## Oxygen vacancies: calculated gap between filled and empty levels and defect formation energy

Here I collect 6 oxygen vacancies and give their gap between filled and empty levels and defect formation energy, each calculated with PBEsol using VASP.

```
crystal       crystal structure                                               defect  gap between filled and empty levels (eV)  defect formation energy (eV)
Ba2TiSnO6                  Amm2  O vacancy (next to 1 Sn and 1 Ti), cell of 39 atoms                                      1.47                         4.357
CaCdBi4O12                   Pm            O vacancy (site 6 of 8), cell of 35 atoms                                      0.46                         1.117
LaScFeBiO6                   R3            O vacancy (4-fold site), cell of 29 atoms                                      0.04                         4.028
ZnPt3O6                    Cmmm            O vacancy (4-fold site), cell of 29 atoms                                      0.00                         3.091
BaSn2PbO6                  Amm2            O vacancy (2-fold site), cell of 29 atoms                                      0.00                         3.630
K3Ta2NbB2O12               Amm2            O vacancy (site 4 of 7), cell of 39 atoms                                      0.00                         5.747
```

Knowing the defect formation energy of a crystal in this table tells me little about its gap between filled and empty levels.

For these neutral defects, the energies refer to atoms exchanged with the pure elements.